This log entry collects the mean nearest-neighbour distance and density of 9 crystals that contain hafnium, calculated at the SevenNet-l3i5 level in SevenNet 0.13.0. The mean atomic mass is not a calculated result but follows directly from the formula.

\begin{tabular}{lrrrr}
\hline
crystal & structure & mean nearest-neighbour distance (Å) & density (g/cm³) & mean atomic mass (u) \\
\hline
SrHfO3 & I4/mcm & 2.1956 & 7.5 & 63 \\
HfNiF6 & Fm-3m & 2.0074 & 4.4 & 44 \\
SrHfTiSnO6 & Pmm2 & 2.0467 & 6.4 & 53 \\
HfTaSi & Ima2 & 2.6624 & 12.3 & 129 \\
Sr2HfTiO6 & Fm-3m & 2.1592 & 6.3 & 50 \\
Zr2HfNbSe8 & Pmm2 & 2.6806 & 6.3 & 90 \\
HfWC & P3m1 & 2.1607 & 14.6 & 125 \\
ZrHfTa4Nb6N12 & Cm & 2.1979 & 10.8 & 72 \\
HfTi2V2N5 & R3m & 2.1138 & 7.6 & 45 \\
\hline
\end{tabular}

On the whole, mean atomic mass and density rise together. Where the mean atomic mass is higher, the density is mostly higher too. Not every pair follows the tendency. The mean atomic mass of Zr2HfNbSe8 is higher than that of HfTi2V2N5 (90 u versus 45 u), while its density of 6.3 g/cm³ is lower than the 7.6 g/cm³ of HfTi2V2N5. For Zr2HfNbSe8 the atoms weigh more on average, yet the density is lower than for HfTi2V2N5. They take up more room: 23.8 Å³ per atom against 9.7 Å³. HfWC has the highest density of the set, 14.6 g/cm³, while the lowest density is that of HfNiF6, 4.4 g/cm³.